Computed band gaps for crystals of 5 elements

Using HSE06 in the unnamed plane-wave code, we calculated the band gaps of 15 crystals of 5 elements, and the results are collected in the table below. The structures used here come from an earlier relaxation with r2SCAN, a different method from the one used for the values. The mean atomic mass needs no calculation of this kind, as it follows from the formula alone.

```
crystal         structure  band gap (eV)  mean atomic mass (u)
ScZn2Al2InO8         C2/m            4.5                 33.75
BaSrHfTiO6           Pmmm            3.9                 54.73
ScTaVAlO8             I-4            3.7                 35.99
BaNb2Al2Pb3O12       I4mm            2.1                 59.53
Al4GaInAs2P4           C2            2.1                 47.18
La2Sc2Ga2InN7        Imm2            1.5                 51.43
TiZnCu2Se2S2           C2            1.5                 57.80
Li2YSbTe3Se            Pm            1.3                 85.79
Li2YSbTe2Se2         P2/m            1.1                 79.71
Al2InB3SbAs5           Cm            1.0                 58.13
ZnCuAgSnSe4           I-4            0.5                 83.92
Ga2CuAgTe3Se           Cm            0.5                 96.58
Ti2Al2Cu2PdPt       P-4m2            0.0                 72.29
Ti2Al2Cu2PtIr       P-4m2            0.0                 83.01
Sr2CaMgCu4Sb4        C2/m            0.0                 81.74
```

- Averaged over the 4 crystals that contain oxygen, the band gap is 3.5 eV. For the others, it is 0.9 eV.
- Where the mean atomic mass is higher, the band gap is usually smaller.
- The trend is not without exceptions. The mean atomic mass of Li2YSbTe3Se is higher than that of Ti2Al2Cu2PdPt, 85.79 u compared with 72.29 u, but the band gap of Li2YSbTe3Se is larger: 1.3 eV against 0.0 eV.